**How crystals that contain yttrium compare in effective hole mass and band gap**

The table below lists the effective hole mass and band gap of 16 crystals that contain yttrium, all calculated with PBEsol in VASP.

\begin{tabular}{lrrr}
\hline
crystal & structure & hole mass (mₑ) & band gap (eV) \\
\hline
Y2ScGaN4 & P-42m & 1.4 & 0.51 \\
Y2Al3N5 & R-3m & 0.4 & 0.52 \\
YGa2In3N6 & P3m1 & 1.2 & 0.55 \\
Y6AlInN8 & P-42m & 1.5 & 0.63 \\
Y5GaN6 & Amm2 & 0.3 & 0.75 \\
Y3AlInN5 & Imm2 & 0.5 & 0.82 \\
YAlAs2 & P3m1 & 1.2 & 0.86 \\
YAl2In2N5 & I-4m2 & 0.7 & 0.90 \\
YAlN2 & Pmmn & 0.4 & 0.91 \\
Y4AlInN6 & P3m1 & 2.2 & 1.01 \\
YGaN2 & Pmc2\_1 & 1.0 & 1.19 \\
YAlS3 & R-3c & 0.4 & 1.33 \\
LaYAl2S6 & R32 & 0.4 & 1.34 \\
Y3Ga4N7 & C2/m & 0.6 & 1.57 \\
Y2AlCu3O6 & C2/m & 2.5 & 2.32 \\
YScIn2O6 & R3 & 1.5 & 2.70 \\
\hline
\end{tabular}

There is no obvious trend linking band gap to effective hole mass among these crystals.